## Crystals of four elements: band gap and effective electron mass

Below are band gap and effective electron mass of 6 crystals of four elements. We calculated them with SIESTA at the PBE+D3 level. Structure relaxation was done separately, with LDA. Mean atomic masses were not calculated. They were taken from the formulas.

```
crystal      structure  band gap (eV)  mean atomic mass (u)  electron mass (mₑ)
Al2GaInO6           R3            3.3                 33.45               0.327
AlGa2InO6           R3            2.9                 37.72               0.263
Ga2BSbP2            P1            0.4                 55.66               0.265
InBSbP            P3m1            0.3                 69.59               0.266
AlGaIn2Sb4        Pmm2            0.4                101.67               0.029
Zn3Hg2Te4Se       Imm2            0.5                118.67               0.050
```

Where the mean atomic mass is higher, the effective electron mass is usually smaller. The tendency does not hold for InBSbP compared with AlGa2InO6. InBSbP has the higher mean atomic mass, 69.59 u against 37.72 u. Its effective electron mass of 0.266 mₑ is still larger than the 0.263 mₑ of AlGa2InO6. The largest effective electron mass in the table belongs to Al2GaInO6, at 0.327 mₑ. The smallest belongs to AlGaIn2Sb4, at 0.029 mₑ.

Band gaps calculated with PBE+D3 are usually smaller than measured ones.